In the table, 9 crystals that contain tellurium are listed together with their density and net spin moment per atom, obtained from r2SCAN+rVV10 calculations performed in the unnamed plane-wave code.

\begin{tabular}{lrrr}
\hline
crystal & structure & density (g/cm³) & net moment per atom (μB) \\
\hline
VTe2 & Pa-3 & 6.60 & 1.00 \\
CrTe2 & CdI2 type & 6.53 & 0.86 \\
CrAgTe2 & R3m & 6.67 & 0.75 \\
CrSiTe3 & R-3 & 5.50 & 0.60 \\
VTe2 & CdI2 type & 6.55 & 0.43 \\
VTe2 & P6\_3/mmc & 6.47 & 0.33 \\
CoMoTeO6 & P2\_12\_12 & 5.47 & 0.33 \\
MgMnTe2 & P-4m2 & 4.32 & 0.00 \\
ZnCoTe2 & P-4m2 & 6.01 & 0.00 \\
\hline
\end{tabular}

The density hardly distinguishes VTe2 (Pa-3) from VTe2 (CdI2 type), at 6.60 g/cm³ and 6.55 g/cm³, whereas their net spin moments per atom differ markedly, 1.00 μB against 0.43 μB. When the crystals are compared in pairs, the one with the higher density usually also has the larger net spin moment per atom. Compare VTe2 (P6_3/mmc) and CrSiTe3: the density is higher for VTe2 (P6_3/mmc) (6.47 g/cm³ against 5.50 g/cm³), whereas the net spin moment per atom of VTe2 (P6_3/mmc) is smaller (0.33 μB against 0.60 μB). This does not follow the tendency.